Results for crystals of space group P-3m1 that contain palladium: volume per atom, elastic constant C44 and elastic constant C11

For 9 crystals of space group P-3m1 that contain palladium, we calculated the volume per atom, elastic constant C44 and elastic constant C11 with MACE-MPA-0, using MACE. The results are collected in the table.

| crystal | volume per atom (Å³) | C44 (GPa) | C11 (GPa) |
|---|---|---|---|
| PdPtTe2 | 22.53 | 13.2 | 136.4 |
| Fe5Pd | 12.63 | 20.4 | 212.2 |
| Au3PdSn4 | 22.97 | 21.7 | 97.6 |
| Au2PdSn3 | 22.70 | 23.7 | 99.4 |
| CuPdSn2 | 20.08 | 35.7 | 100.7 |
| NiPd | 13.38 | 49.5 | 258.0 |
| Co2PdSi6 | 14.00 | 55.4 | 249.2 |
| FeCoPd | 13.03 | 58.1 | 283.0 |
| Cr2PdRuP4 | 13.17 | 96.3 | 210.3 |

In most cases, the crystals whose elastic constant C11 is higher are those whose volume per atom is smaller. One exception is NiPd, whose elastic constant C11 of 258.0 GPa is higher than the 212.2 GPa of Fe5Pd, whilst its volume per atom, 13.38 Å³, is larger than 12.63 Å³. The tendency is broken once more by Co2PdSi6 and Cr2PdRuP4. Although the elastic constant C11 of Co2PdSi6 is higher (249.2 GPa against 210.3 GPa), the volume per atom of Co2PdSi6 is larger, with 14.00 Å³ against 13.17 Å³.